Band gap and elastic constant C13 of crystals that contain gallium: calculated values

Listed below are 6 crystals that contain gallium with their band gap and elastic constant C13, calculated in the unnamed code at the PBE level.

| crystal | band gap (eV) | C13 (GPa) |
|---|---|---|
| GaBSbAs (P3m1) | 0.00 | 34 |
| Ga2InAs2N (P3m1) | 0.00 | 41 |
| GaIn2SbAs2 (P-3m1) | 0.00 | 46 |
| ScAlGaBiO6 (R3) | 3.07 | 70 |
| Y2ScGaN4 (R-3m) | 0.63 | 85 |
| Sc3GaN4 (R-3m) | 0.55 | 89 |

Across the table, the band gap mostly increases with the elastic constant C13. The tendency does not hold for Sc3GaN4 compared with ScAlGaBiO6. Although the elastic constant C13 of Sc3GaN4 is higher, at 89 GPa against 70 GPa, its band gap of 0.55 eV is smaller than the 3.07 eV of ScAlGaBiO6. A mean band gap of 1.42 eV is found for the 3 crystals that contain scandium, compared with 0.00 eV for the rest.